## Point defects in crystals that contain lithium: gap between filled and empty levels and defect formation energy

Calculated values of gap between filled and empty levels and defect formation energy for 9 point defects in crystals that contain lithium are collected in the table. The calculations used PBE in Quantum ESPRESSO.

| crystal | crystal structure | defect | gap between filled and empty levels (eV) | defect formation energy (eV) |
|---|---|---|---|---|
| NaLiNb2O6 | R3 | Li-on-Nb antisite (site 2 of 2), cell of 40 atoms | 0.00 | 11.721 |
| LiBiF6 | R-3 | Li vacancy, cell of 31 atoms | 0.00 | 7.644 |
| Li2ZrTeO6 | R3 | Te-on-Li antisite (site 2 of 2), cell of 40 atoms | 0.00 | 7.550 |
| Li2HfF6 | P-31m | Hf interstitial, cell of 28 atoms | 0.61 | 5.327 |
| LiCrAsBr | P3m1 | Cr-on-Li antisite, cell of 36 atoms | 0.16 | 2.236 |
| LiMnO2 | Pmmn | Li interstitial, cell of 33 atoms | 0.00 | 0.282 |
| Li2TaNbO6 | R3 | Ta-on-Nb antisite, cell of 40 atoms | 3.58 | -0.666 |
| Li5CuSO2 | P4/mmm | Li-on-Cu antisite, cell of 36 atoms | 2.49 | -1.557 |
| LiAg3O2 | Ibam | Li-on-Ag antisite (8-fold site), cell of 24 atoms | 0.79 | -2.209 |

The gap between filled and empty levels and the defect formation energy tend to move in opposite directions: a crystal whose gap between filled and empty levels is larger usually has a lower defect formation energy. Against the trend, the defect formation energy of the Hf interstitial in Li2HfF6 (5.327 eV) is higher than that of the Li interstitial in LiMnO2 (0.282 eV), even though the gap between filled and empty levels of the Hf interstitial in Li2HfF6 is larger, 0.61 eV against 0.00 eV. Here every defect is neutral, and atoms are taken from or added to the pure elements.